## Crystals of four elements compared by mean nearest-neighbour distance, density and formation energy

The 17 crystals of four elements in this table are compared by mean nearest-neighbour distance, density and formation energy. The calculations used PBE and were run in VASP. Unlike the calculated properties, the mean atomic mass requires nothing beyond the formula.

| crystal | mean nearest-neighbour distance (Å) | mean atomic mass (u) | density (g/cm³) | formation energy (eV/atom) |
|---|---|---|---|---|
| SrTi2PbO6 (Fm-3m) | 2.14 | 49 | 6.527 | −2.7323 |
| GaTlAsP (R3m) | 2.53 | 95 | 6.037 | −0.0294 |
| CsYCdSe3 (Cmcm) | 2.86 | 95 | 4.809 | −1.3788 |
| K2La2Sn3O10 (I4/mmm) | 2.17 | 51 | 5.631 | −2.1469 |
| HfTi2NiSi4 (Pm) | 2.46 | 56 | 6.236 | −0.5540 |
| Y9ScIn2N12 (C2/m) | 2.39 | 52 | 6.059 | −1.3927 |
| ZnCuIN (R3m) | 2.31 | 67 | 6.221 | 0.4582 |
| V2CoRuSi2 (Pmn2_1) | 2.38 | 53 | 6.802 | −0.5200 |
| TiFeNi3Pt3 (P-4m2) | 2.62 | 108 | 13.403 | −0.4594 |
| K2LuAgCl6 (Fm-3m) | 2.82 | 57 | 3.214 | −1.8102 |
| Mn2CoCuSn2 (P-6m2) | 2.60 | 78 | 8.408 | 0.0663 |
| SiGeP8C4 (P-43m) | 1.73 | 28 | 0.833 | 1.3482 |
| BaSn2PbO6 (P4/mmm) | 2.24 | 68 | 7.833 | −1.7592 |
| MnFe2Co8Ni (Cmm2) | 2.46 | 58 | 8.618 | 0.0405 |
| LaPdRuSn2 (I-4m2) | 2.81 | 117 | 8.479 | −0.5074 |
| Cd2Pb2Se3S (Pm) | 2.89 | 114 | 7.251 | −0.5120 |
| SrCaHf2O6 (Amm2) | 2.13 | 58 | 6.829 | −3.3357 |

With some exceptions, the crystals with larger mean nearest-neighbour distances are also those with higher mean atomic masses. Compare HfTi2NiSi4 (mean nearest-neighbour distance 2.46 Å, mean atomic mass 56 u) with BaSn2PbO6 (mean nearest-neighbour distance 2.24 Å, mean atomic mass 68 u). The mean nearest-neighbour distance is larger for HfTi2NiSi4, but the mean atomic mass is lower, contrary to the tendency. Similar mean nearest-neighbour distances do not imply similar mean atomic masses. CsYCdSe3 has a mean nearest-neighbour distance of 2.86 Å and K2LuAgCl6 one of 2.82 Å, yet their mean atomic masses are 95 u and 57 u.